Calculated band gap and effective electron mass of crystals that contain oxygen

Calculations with PBEsol in VASP were carried out for 10 crystals that contain oxygen, and the resulting band gap and effective electron mass are collected below. All calculations were performed on structures relaxed with PBE. Mean atomic masses were determined from the formulae and are not outputs of the calculations.

```
crystal,structure,mean atomic mass (u),band gap (eV),electron mass (mₑ)
Li2TaAsO6,R3,36.57,2.7,0.724
ZrSiO4,F-43m,30.55,5.0,0.671
HfTiN2O,Cc,54.07,1.7,1.585
Y3GaO6,R3,43.24,4.0,0.437
Nb2O5,Pbam,37.97,2.4,0.975
CsRbTl2Bi4O8,C2,99.44,2.1,0.697
Ba2WTeO8,I-4,59.51,3.0,0.917
ZrHfTi2O8,Imm2,41.12,2.2,1.234
Ta2O5,Pbam,63.13,2.9,0.721
HfSiGeO6,P2,41.69,4.3,0.668
```

The effective electron mass is largest for HfTiN2O, with 1.585 mₑ, and smallest for Y3GaO6, with 0.437 mₑ. On the whole, the band gap is smaller where the effective electron mass is larger, although the tendency is not strict. An exception is seen for Ba2WTeO8 and CsRbTl2Bi4O8: Ba2WTeO8 has the larger effective electron mass of the two (0.917 mₑ against 0.697 mₑ), yet its band gap is larger (3.0 eV against 2.1 eV). Averaged over the 3 crystals that contain hafnium, the effective electron mass is 1.162 mₑ. For the remaining crystals the average is 0.735 mₑ.